Calculated maximum atomic spin moment and maximum gap near the Fermi level of point defects in crystals that contain sulfur

Using HSE06 in VASP 6.6.1, we obtain the maximum atomic spin moment and maximum gap near the Fermi level of 8 point defects in crystals that contain sulfur. The table below lists the results. The crystal structures come from an earlier relaxation with r2SCAN+D3(BJ).

| crystal | crystal structure | defect | max. spin moment of an atom (μB) | max. gap near the Fermi level (eV) |
|---|---|---|---|---|
| Sn3Se4S2 | P-3m1 | P-doped, cell of 36 atoms | 0.29 | 0.263 |
| W2Se3S | P3m1 | Bi-doped, cell of 24 atoms | 0.26 | 0.303 |
| WMo3Se2S6 | Pmm2 | Br-doped, cell of 24 atoms | 0.35 | 0.647 |
| Sn2SeS3 | P3m1 | Al-doped, cell of 24 atoms | 0.08 | 1.043 |
| Sb2S3 | C2/m | Pb-doped, cell of 30 atoms | 0.10 | 1.119 |
| SbAsS3 | C2/m | Sb vacancy, cell of 29 atoms | 0.12 | 1.162 |
| Ga3InS4 | P3m1 | Ga vacancy (site 2 of 3), cell of 31 atoms | 0.10 | 1.242 |
| Hf2SeS3 | P3m1 | Se vacancy, cell of 23 atoms | 0.00 | 1.293 |

Br-doped WMo3Se2S6 has the largest maximum atomic spin moment in the table, 0.35 μB, and the Se vacancy in Hf2SeS3 has the smallest, 0.00 μB. The table shows a general tendency for the maximum atomic spin moment to decrease as the maximum gap near the Fermi level increases, although not in every case. An exception is the Sb vacancy in SbAsS3: its maximum gap near the Fermi level of 1.162 eV is larger than that of Al-doped Sn2SeS3 (1.043 eV), while its maximum atomic spin moment of 0.12 μB is larger than that of Al-doped Sn2SeS3 (0.08 μB).